## Crystals of space group P4/mmm: shear modulus, elastic constant C11 and elastic constant C33

Here we have 7 crystals of space group P4/mmm. For each one, the shear modulus, elastic constant C11 and elastic constant C33 were calculated with PBEsol in ABINIT.

<table>
<tr><th>crystal</th><th>shear modulus (GPa)</th><th>C11 (GPa)</th><th>C33 (GPa)</th></tr>
<tr><td>RbKIBr</td><td>6.41</td><td>22</td><td>29.6</td></tr>
<tr><td>Ba2ZrPbO6</td><td>82.34</td><td>275</td><td>271.0</td></tr>
<tr><td>ScInN2</td><td>120.77</td><td>381</td><td>309.6</td></tr>
<tr><td>ScGaN2</td><td>142.55</td><td>430</td><td>349.4</td></tr>
<tr><td>ScAlN2</td><td>179.94</td><td>490</td><td>409.0</td></tr>
<tr><td>ZrTaCN</td><td>193.91</td><td>564</td><td>634.3</td></tr>
<tr><td>TiTaCN</td><td>217.02</td><td>597</td><td>731.3</td></tr>
</table>

TiTaCN has the highest elastic constant C33 here, 731.3 GPa. RbKIBr has the lowest, 29.6 GPa. Rank by elastic constant C11, then rank by elastic constant C33. The two rankings match completely.